Computed maximum instantaneous d-shell moment and Sommerfeld coefficient of crystals that contain cobalt

The table holds calculated maximum instantaneous d-shell moment and Sommerfeld coefficient. It covers 10 crystals that contain cobalt. The method is PBEsol+DMFT, and the program is w2dynamics. The structures used here come from an earlier relaxation with r2SCAN. DMFT describes the paramagnet at 600 K.

| crystal | structure | max. instantaneous moment of a d shell (μB) | Sommerfeld coefficient γ (mJ/(K²·mol of atoms)) |
|---|---|---|---|
| Co2Si3Ge | Pn-3m | 1.3 | 0.733 |
| Al2CoCu | Cmme | 1.3 | 0.307 |
| Al3CoNi2 | P-3m1 | 1.3 | 2.164 |
| Co3IrSi3Ge | R3 | 1.3 | 0.489 |
| Al4GaCo5 | P4/mmm | 1.3 | 1.034 |
| CoCuSn4 | P4/mmm | 1.4 | 1.246 |
| AlGa2Co2 | P-3m1 | 1.4 | 3.119 |
| Ga4Co3Ir | Im-3m | 1.4 | 2.493 |
| SrCaCo8Sn4 | I422 | 1.5 | 10.923 |
| CoNi3Cu4 | R3m | 1.6 | 8.892 |

Crystals with a larger Sommerfeld coefficient mostly have a larger maximum instantaneous d-shell moment as well. Compare Al3CoNi2 with CoCuSn4. The Sommerfeld coefficient of Al3CoNi2, 2.164 mJ/(K²·mol of atoms), is larger than the 1.246 mJ/(K²·mol of atoms) of CoCuSn4. The maximum instantaneous d-shell moment of Al3CoNi2, 1.3 μB, is smaller than the 1.4 μB of CoCuSn4. This goes against the tendency. The Sommerfeld coefficient ranges from 0.307 mJ/(K²·mol of atoms) for Al2CoCu to 10.923 mJ/(K²·mol of atoms) for SrCaCo8Sn4.